Crystals of space group P-42m: Young's modulus, elastic constant C11 and elastic constant C13

With MACE-MPA-0 in MACE 0.3.16, the Young's modulus, elastic constant C11 and elastic constant C13 were calculated for 7 crystals of space group P-42m. The table collects the results. No calculation is needed for the mean atomic mass, which follows from the formula alone.

```
crystal,Young's modulus (GPa),C11 (GPa),mean atomic mass (u),C13 (GPa)
AlGaIn2N4,163.51,181.2,48,106.30
ZrHf2NbO8,106.91,408.8,56,143.68
AlGaIn2P4,98.87,115.7,56,63.88
AlGaIn2As4,66.59,75.9,78,50.40
CaCdHg6S8,34.26,55.3,101,41.85
AlGaIn2Sb4,54.03,62.2,102,37.69
Au8SO3,15.37,83.3,138,71.53
```

Of all entries, ZrHf2NbO8 has the highest elastic constant C11 (408.8 GPa) and CaCdHg6S8 the lowest (55.3 GPa). On the whole, elastic constant C11 follows elastic constant C13: where the elastic constant C13 is higher, the elastic constant C11 tends to be higher. One exception is CaCdHg6S8: its elastic constant C13 is higher than that of AlGaIn2Sb4 (41.85 GPa against 37.69 GPa), yet its elastic constant C11 is lower, at 55.3 GPa against 62.2 GPa.